## Carbon vacancies: defect formation energy and density of states near the Fermi level

Each row gives the defect formation energy and density of states near the Fermi level of one of 13 carbon vacancies, as calculated with PBEsol in Quantum ESPRESSO 7.5.

```
crystal,crystal structure,defect,defect formation energy (eV),DOS within 0.4 eV of the Fermi level (states/eV per atom)
V2C,CdI2 type,"C vacancy, cell of 26 atoms",1.05,0.743
Zr2Hf2C3,R3m,"C vacancy (site 2 of 3), cell of 27 atoms",2.05,0.441
Nb6C5N,P-31m,"C vacancy (site 1 of 3), cell of 35 atoms",0.42,0.433
Nb2CS,P6_3/mmc,"C vacancy, cell of 31 atoms",1.11,0.425
TaNbC2,P-6m2,"C vacancy (next to 3 Nb and 2 Ta), cell of 31 atoms",1.61,0.401
Ti5C2N3,C2/m,"C vacancy, cell of 29 atoms",0.85,0.337
Nb4CN3,P-3m1,"C vacancy, cell of 31 atoms",1.67,0.327
ZrTiCN,R3m,"C vacancy, cell of 27 atoms",1.05,0.308
Zr2HfCN2,P3m1,"C vacancy, cell of 23 atoms",1.74,0.295
Si4GeSnC4,R3m,"C vacancy (site 2 of 4), cell of 29 atoms",2.90,0.264
Si3C,P-4m2,"C vacancy, cell of 31 atoms",1.85,0.255
ZrHf7C4N4,Fmm2,"C vacancy (site 1 of 2), cell of 31 atoms",2.02,0.251
TaSi3C4,P3m1,"C vacancy (site 1 of 4), cell of 31 atoms",0.59,0.209
```

Here density of states near the Fermi level and defect formation energy vary without a clear connection. Averaged over the 3 crystals that contain hafnium, the defect formation energy is 1.94 eV. For the remaining crystals it is 1.31 eV. The highest defect formation energy in the table belongs to the C vacancy in Si4GeSnC4 (2.90 eV), the lowest to the C vacancy in Nb6C5N (0.42 eV). Convention: defects are neutral, and the reference for added or removed atoms is the pure elements.